Listed here are 15 crystals that contain selenium with their minimum direct gaps, calculated at the r2SCAN level using VASP. The geometry of each crystal comes from a prior relaxation with PBEsol. The mean atomic mass follows directly from the formula and does not depend on the calculations.

| crystal | structure | minimum direct gap (eV) | mean atomic mass (u) |
|---|---|---|---|
| BaBeSe2 | P3m1 | 2.0 | 76.07 |
| Mg4Te2SeS | Amm2 | 2.4 | 57.93 |
| ZnCd4Se2S3 | Imm2 | 1.3 | 76.91 |
| ZrSnSe4 | I-4 | 1.4 | 87.64 |
| Zn3Hg2Se3S2 | R3m | 0.3 | 89.84 |
| Zn6TeSeS4 | P3m1 | 0.7 | 60.59 |
| LaScSe3 | P3m1 | 1.8 | 84.16 |
| Pb3Te2Se | P-3m1 | 0.9 | 159.30 |
| CaZnSeS | R3m | 2.2 | 54.12 |
| Na2Ge2Se5 | Cmcm | 2.0 | 65.12 |
| Zn3Hg2SeS4 | R3m | 0.2 | 80.45 |
| ZnBeSe2 | R3m | 3.0 | 58.08 |
| Pb3SeS2 | P2/m | 0.5 | 127.45 |
| MgZn2CdSe4 | Cm | 1.9 | 72.92 |
| Mg2ZnCd4Se7 | R3m | 1.5 | 79.74 |

At 3.0 eV, the minimum direct gap of ZnBeSe2 is the largest in the set. The smallest minimum direct gap belongs to Zn3Hg2SeS4, with 0.2 eV. A larger minimum direct gap usually goes with a lower mean atomic mass in this table. The tendency does not hold for LaScSe3 and Zn6TeSeS4. The minimum direct gap is 1.8 eV for LaScSe3 and 0.7 eV for Zn6TeSeS4, so it is larger for LaScSe3, whereas the mean atomic mass of LaScSe3 (84.16 u) is higher than that of Zn6TeSeS4 (60.59 u). The mean minimum direct gap is 1.1 eV for the 7 crystals that contain sulfur and 1.8 eV for the others.